Calculated surface energy and mean nearest-neighbour distance of films with (001) faces

The following table summarises the surface energy and mean nearest-neighbour distance obtained so far for 11 films with (001) faces. Every value comes from a calculation with MACE-MPA-0, run in MACE 0.3.16.

| crystal | crystal structure | film | surface energy (J/m²) | mean nearest-neighbour distance (Å) |
|---|---|---|---|---|
| AlPO4(001) | P2_1 | 13.5 Å | 0.978 | 1.5752 |
| Mg4ZnO5(001) | Immm | 7.5 Å | 2.058 | 2.0529 |
| Al2CoNi(001) | P2_1 | 4.6 Å | 1.878 | 2.3806 |
| FeGe(001) | P2_13 | 9.2 Å | 1.383 | 2.3972 |
| TiSi(001) | Pnma | 7.4 Å | 2.343 | 2.4477 |
| Cu(001) | fcc | 7.1 Å | 1.409 | 2.5425 |
| IrRu(001) | Pmmn | 4.7 Å | 3.459 | 2.6204 |
| W(001) | bcc | 7.9 Å | 4.044 | 2.7001 |
| W2Mo(001) | Fmmm | 20.2 Å | 3.180 | 2.7298 |
| NaBiSe2(001) | Fd-3m | 6.0 Å | 0.186 | 2.8278 |
| Y(001) | fcc | 12.4 Å | 0.747 | 3.4628 |

Within this set, the mean nearest-neighbour distance does not follow the surface energy in any recognisable way.